# Films that contain germanium: ionisation energy, electron affinity and minimum direct gap

For 9 films that contain germanium, we compute the ionisation energy, electron affinity and minimum direct gap with MS2, using VASP, and collect the results in the table below. For the geometry, we rely on a prior relaxation with PBE.

```
crystal          crystal structure             film  ionisation energy (eV)  electron affinity (eV)  minimum direct gap (eV)
GeSnO4(100)                P-42_1m            9.3 Å                   8.250                     6.4                     1.80
SiGeO4(010)               P2_12_12            4.7 Å                   7.976                     3.9                     4.11
Si4GeSn(100)                  Imm2  8.1 Å, H-capped                   4.780                     3.5                     1.33
Ge3TeSeS(010)                   Cm           10.0 Å                   5.087                     4.3                     0.77
GeTe(11-20)                    R3m            8.5 Å                   4.872                     4.2                     0.82
GeSnTeSe(11-20)                R3m            4.2 Å                   5.013                     4.0                     1.15
Ge2N2O(010)                 Cmc2_1           11.7 Å                   6.779                     4.8                     1.95
Ge2TeS(010)                     Cm            8.1 Å                   5.106                     4.1                     1.20
Mg4SiGe(11-20)                R-3m            9.0 Å                   3.942                     3.2                     0.77
```

Taking the 3 crystals that contain oxygen as one group, we obtain a mean minimum direct gap of 2.62 eV. The other crystals give 1.01 eV. Crystals with a higher ionisation energy tend to have a larger minimum direct gap as well. Compared with Si4GeSn(100), Ge3TeSeS(010) goes against the trend. It has a higher ionisation energy, 5.087 eV instead of 4.780 eV, and still its minimum direct gap of 0.77 eV is smaller than the 1.33 eV of Si4GeSn(100).